This table gives 11 films with (110) faces with their ionisation energy, electron affinity and minimum direct gap, calculated in GPAW with PBE0@PBE. Structures were relaxed beforehand with PBE.

| crystal | crystal structure | film | ionisation energy (eV) | electron affinity (eV) | minimum direct gap (eV) |
|---|---|---|---|---|---|
| AgGaS2(110) | I-42d | 10.2 Å | 7.184 | 3.783 | 3.4 |
| ZnO(110) | zinc blende | 9.8 Å | 7.887 | 4.454 | 3.4 |
| InAlN2(110) | I-42d | 5.0 Å | 6.259 | 3.854 | 2.5 |
| SiGe(110) | zinc blende | 15.9 Å, H-capped | 5.172 | 2.998 | 2.2 |
| GaN(110) | zinc blende | 11.3 Å | 6.975 | 3.709 | 3.3 |
| C(110) | diamond | 16.4 Å, H-capped | 3.871 | 0.533 | 3.3 |
| NaH(110) | rock salt | 5.1 Å | 4.955 | 1.067 | 5.0 |
| ZnTe(110) | zinc blende | 13.1 Å | 6.093 | 3.035 | 3.1 |
| NaCl(110) | rock salt | 14.1 Å | 7.699 | 1.344 | 6.4 |
| SnS2(110) | I-42d | 8.7 Å | 7.750 | 4.396 | 3.4 |
| AlP(110) | zinc blende | 5.8 Å | 6.422 | 4.666 | 1.9 |

On the whole, ionisation energy follows electron affinity: the larger the electron affinity, the higher the ionisation energy, with exceptions. Compare InAlN2(110) and NaCl(110). InAlN2(110) has a larger electron affinity (3.854 eV vs 1.344 eV), but its ionisation energy is lower: 6.259 eV vs 7.699 eV. AlP(110) is another exception: its electron affinity is larger than that of AgGaS2(110) (4.666 eV against 3.783 eV), yet its ionisation energy is lower (6.422 eV against 7.184 eV).